**The density and mean nearest-neighbour distance of crystals of space group I4/mmm compared**

For this exercise we take 6 crystals of space group I4/mmm and tabulate their density and mean nearest-neighbour distance, values that were calculated with SOGGA using VASP. The mean atomic mass is fixed by the formula, so it is not among the calculated results.

```
crystal,mean atomic mass (u),density (g/cm³),mean nearest-neighbour distance (Å)
AlRe2,133.13,15.769,2.6195
ZrPt8,183.54,20.003,2.7694
CuPt8,180.47,20.705,2.6918
Mn2Al,45.62,6.788,2.3893
LiPt8,174.18,20.114,2.6769
W2S5O,68.00,5.019,2.1643
```

The mean nearest-neighbour distance and the mean atomic mass tend to rise together: where the mean nearest-neighbour distance is larger, the mean atomic mass is usually higher too. A case that runs against it is Mn2Al, whose mean nearest-neighbour distance of 2.3893 Å exceeds the 2.1643 Å of W2S5O, while its mean atomic mass of 45.62 u is lower than the value for W2S5O, 68.00 u. The mean nearest-neighbour distance is largest for ZrPt8, at 2.7694 Å, and smallest for W2S5O, at 2.1643 Å.